Here you find calculated densities for 7 crystals of space group P4/mmm. The method is PBE, and the program is the unnamed code. Note the difference: the mean atomic mass is not computed. It is fixed by the formula.

| crystal | mean atomic mass (u) | density (g/cm³) |
|---|---|---|
| NaPdC | 47.14 | 4.75 |
| LiV | 28.94 | 3.41 |
| CaTaO | 79.01 | 8.07 |
| GeP2S4 | 37.55 | 3.49 |
| ZnBe2Se3 | 53.39 | 3.34 |
| Ru4Sn | 104.60 | 8.55 |
| Be2H3 | 4.21 | 0.91 |

The density is highest for Ru4Sn (8.55 g/cm³) and lowest for Be2H3 (0.91 g/cm³). Compare the mean atomic mass and density columns. Mostly, where the mean atomic mass is higher, the density is higher too. Compare ZnBe2Se3 (mean atomic mass 53.39 u, density 3.34 g/cm³) with GeP2S4 (mean atomic mass 37.55 u, density 3.49 g/cm³). ZnBe2Se3 has the higher mean atomic mass, yet the lower density. Here the atomic mass does not decide the result. The atoms of ZnBe2Se3 are heavier, yet it is the less dense crystal. Each atom has 26.57 Å³ of space, against 17.87 Å³ in GeP2S4. Since density is mean atomic mass over volume per atom, that is the reason.